## Crystals of space group P2/m that contain molybdenum: calculated volume per atom and density

Calculations with SevenNet at the SevenNet-0 level supply the volume per atom and density of the 12 crystals of space group P2/m that contain molybdenum assembled in the table. The mean atomic mass requires no calculation, since it is fixed by the formula of each crystal.

```
crystal    volume per atom (Å³)  mean atomic mass (u)  density (g/cm³)
W3Mo                      16.16                161.87             16.6
WMo                       16.11                139.90             14.4
NbW2Mo                    16.58                139.13             13.9
TiMo7                     15.94                 89.94              9.4
Al2WMo3                   15.76                 87.61              9.2
HfMo3N4                   10.45                 65.30             10.4
AlMo                      15.83                 61.47              6.4
WMo7N8                    10.22                 60.47              9.8
CrMoSe2C2                 14.68                 54.99              6.2
FeMo3N4                    9.94                 49.97              8.4
MnMo3N4                    9.93                 49.85              8.3
HfTiMo2O8                 11.93                 45.52              6.3
```

Of the crystals in the table, NbW2Mo has the largest volume per atom, at 16.58 Å³, while MnMo3N4 has the smallest, at 9.93 Å³. On the whole, the volume per atom and the mean atomic mass rise together: where the volume per atom is larger, the mean atomic mass is usually higher too. A counterexample is provided by CrMoSe2C2, whose volume per atom is larger than that of HfMo3N4 (14.68 Å³ against 10.45 Å³) while its mean atomic mass is lower (54.99 u against 65.30 u). With almost matching volumes per atom of 16.16 Å³ and 15.94 Å³, W3Mo and TiMo7 nonetheless differ distinctly in mean atomic mass (161.87 u versus 89.94 u). For the 4 crystals that contain nitrogen, the mean volume per atom comes to 10.13 Å³, and for the remaining crystals to 15.37 Å³.